### Films with (11-20) faces: calculated minimum direct gap and electron affinity

We calculated the minimum direct gap and electron affinity of 18 films with (11-20) faces with r2SCAN+D3(BJ) in VASP, and the table collects the results. Each crystal structure had been relaxed with r2SCAN beforehand.

```
crystal            crystal structure    film  minimum direct gap (eV)  electron affinity (eV)
Li2HCl(11-20)                   R-3m   5.0 Å                    3.988                    1.34
CsSbF6(11-20)                    R-3   3.8 Å                    6.543                    3.31
InBSb2(11-20)                   P3m1   6.1 Å                    0.444                    3.87
BaSrO2(11-20)                  P-6m2   9.1 Å                    1.309                    0.87
ZnHgSeS(11-20)                   R3m   8.1 Å                    1.549                    4.36
InAs(11-20)                 wurtzite  10.7 Å                    1.143                    4.11
Al2SbP(11-20)                   P3m1  18.4 Å                    1.124                    3.83
AlInSbP(11-20)                   R3m   6.4 Å                    0.756                    4.64
MgGeN2(11-20)                    R3m   8.0 Å                    1.048                    4.07
Mg3HgSe2S2(11-20)               P3m1   8.3 Å                    2.446                    3.83
Ga2InSbAs2(11-20)               P3m1   4.3 Å                    1.837                    3.67
Ca2PI(11-20)                    R-3m  17.2 Å                    1.743                    2.24
In2SbAs(11-20)                   R3m   6.7 Å                    0.794                    4.41
ZnCdHgTe3(11-20)                P3m1   9.0 Å                    1.528                    3.87
AlGaSbAs(11-20)                  R3m   6.3 Å                    0.496                    4.82
Zn2TeSe(11-20)                  P3m1   4.2 Å                    3.204                    2.84
GaInSbP(11-20)                  P3m1   4.2 Å                    1.721                    3.82
MgHgSe2(11-20)                   R3m   6.4 Å                    1.764                    4.10
```

Of all entries, AlGaSbAs(11-20) has the largest electron affinity (4.82 eV) and BaSrO2(11-20) has the smallest (0.87 eV). Crystals with a larger electron affinity mostly have a smaller minimum direct gap. The tendency does not hold for Mg3HgSe2S2(11-20) and BaSrO2(11-20). Although Mg3HgSe2S2(11-20) has the larger electron affinity, 3.83 eV compared with 0.87 eV, its minimum direct gap of 2.446 eV is larger than the 1.309 eV of BaSrO2(11-20). A mean electron affinity of 4.43 eV holds for the 3 crystals that contain aluminium, against 3.38 eV for the rest.